Crystals of space group P2/m that contain tungsten, calculated formation energy and density of states near the Fermi level

Calculations with PBEsol in Quantum ESPRESSO 7.5 gave the formation energy and density of states near the Fermi level of 9 crystals of space group P2/m that contain tungsten, which are listed here. Unlike the other columns, the mean atomic mass follows directly from the formula.

| crystal | formation energy (eV/atom) | DOS within 0.2 eV of the Fermi level (states/eV per atom) | mean atomic mass (u) |
|---|---|---|---|
| VWCN | -0.5612 | 0.320 | 65.20 |
| NbW3 | -0.0621 | 0.380 | 161.11 |
| ZrTi2WN4 | -1.4851 | 0.416 | 53.35 |
| NbW7 | -0.0368 | 0.418 | 172.47 |
| WMo3N4 | -0.5847 | 0.441 | 65.96 |
| ZrWMo2N4 | -0.8368 | 0.441 | 65.37 |
| AlW7 | 0.0280 | 0.492 | 164.23 |
| TiWCN | -0.7831 | 0.504 | 64.43 |
| ZrWTe2Se2 | -0.5493 | 0.617 | 114.70 |

The highest density of states near the Fermi level in the table belongs to ZrWTe2Se2, at 0.617 states/eV per atom. The lowest density of states near the Fermi level belongs to VWCN, at 0.320 states/eV per atom. In these data, the density of states near the Fermi level gives no clear indication of the mean atomic mass. Although ZrTi2WN4 and NbW7 differ little in density of states near the Fermi level, with 0.416 states/eV per atom and 0.418 states/eV per atom, the mean atomic mass is 53.35 u for ZrTi2WN4 and 172.47 u for NbW7. The results do not indicate which of these crystals can actually be made. Some of them have so far only been proposed on paper.